**Defect formation energy and maximum shift of a host atom of point defects in crystals that contain aluminium**

Here we give calculated defect formation energy and maximum shift of a host atom for 11 point defects in crystals that contain aluminium. All values come from r2SCAN runs in VASP 6.6.1.

| crystal | crystal structure | defect | defect formation energy (eV) | max. shift of a host atom (Å) |
|---|---|---|---|---|
| ScAl2InO6 | R3 | Al vacancy (site 1 of 2), cell of 39 atoms | 13.0 | 0.36 |
| BaAlBO3F2 | P-62c | Al vacancy, cell of 47 atoms | 12.9 | 0.24 |
| AlInS3 | R3c | Al vacancy, cell of 29 atoms | 6.4 | 0.24 |
| TiNbAlC | P-3m1 | Ti vacancy, cell of 31 atoms | 5.9 | 0.09 |
| ZnAl2S4 | spinel | Zn vacancy, cell of 27 atoms | 4.3 | 0.03 |
| AlGa5As6 | P3m1 | Ga vacancy (site 2 of 5), cell of 35 atoms | 3.8 | 0.19 |
| Al2Ga6AsP7 | P3m1 | P-on-Ga antisite (site 2 of 6), cell of 48 atoms | 3.1 | 0.05 |
| AlInSbAs | P3m1 | Sb-on-As antisite (next to 4 In), cell of 36 atoms | 0.4 | 0.19 |
| AlGa2InSb4 | Cm | Ga-on-Al antisite, cell of 32 atoms | 0.1 | 0.01 |
| AlNiCu | P3m1 | Ni-on-Al antisite, cell of 27 atoms | -0.4 | 0.07 |
| TaNb2AlW4 | P4/mmm | W-on-Al antisite, cell of 32 atoms | -1.0 | 0.06 |

The highest defect formation energy in the table belongs to the Al vacancy in ScAl2InO6 (13.0 eV), the lowest to the W-on-Al antisite in TaNb2AlW4 (-1.0 eV). Crystals with a larger maximum shift of a host atom tend to have a higher defect formation energy as well. The Sb-on-As antisite in AlInSbAs runs against this trend: its maximum shift of a host atom is larger than that of the Zn vacancy in ZnAl2S4 (0.19 Å against 0.03 Å), yet its defect formation energy, at 0.4 eV, is lower than the 4.3 eV of the Zn vacancy in ZnAl2S4.

All defects are taken as neutral. Their energies refer to atoms exchanged with the pure elements.